### Band gap, mean nearest-neighbour distance and density of crystals that contain selenium

Band gap, mean nearest-neighbour distance and density were calculated for 20 crystals that contain selenium with r2SCAN in the unnamed code and are collected below. The mean atomic mass column comes from the formula, not from the calculations.

```
crystal              band gap (eV)  mean atomic mass (u)  mean nearest-neighbour distance (Å)  density (g/cm³)
HfSe (WC type)                0.00                   129                               2.7169           11.057
PtSe (P4_2/mmc)               0.20                   137                               2.4396           10.511
ZnPtTeSe (P4/mmm)             0.00                   117                               2.7282            9.530
ZnAu2SnSe4 (I-42m)            0.00                   112                               2.5276            7.129
Zn2Hg3Pb3Se8 (Cmm2)           0.56                   124                               2.6086            6.629
Cd2HgSe3 (P3m1)               0.30                   110                               2.6600            6.303
Zn4Se3S (Pm-3m)               0.00                    66                               2.6284            6.064
AgBSe2 (I-42d)                2.14                    69                               2.2299            6.009
La2SeNF (C2/m)                2.38                    78                               2.5385            5.852
Ba2ZnCdSe2O2 (Pm)             0.85                    80                               2.3387            5.655
MgCd3HgSe5 (Cm)               0.95                    96                               2.6222            5.587
AlGaIn2Se4S2 (P1)             0.52                    71                               2.4886            5.283
Al3GaHg2Se4 (Cm)              1.75                    87                               2.6904            5.154
LiSbSe2 (Pmmn)                0.38                    72                               2.7486            5.092
GaCuSeS (Cc)                  0.90                    61                               2.3177            5.037
Ga2Se3 (Imm2)                 1.07                    75                               2.3814            4.939
MoSeO6 (Cmmm)                 0.52                    34                               1.7911            4.284
Al4CdAs4Se (R3m)              1.94                    60                               2.4654            4.171
CaSeO4 (I4_1/a)               4.46                    31                               1.7810            4.091
MgCdSeS (Pmm2)                2.17                    62                               2.5149            4.003
```

Crystals with a higher density mostly have a smaller band gap. AgBSe2 and MoSeO6 go against the trend. Density: 6.009 g/cm³ and 4.284 g/cm³. Band gap: 2.14 eV and 0.52 eV, so the band gap of AgBSe2 is larger. Crystals that contain oxygen: 3, mean band gap 1.94 eV. All others: mean 0.90 eV.

Calculations like these say nothing about whether each crystal can actually be made. Some of them exist only on paper.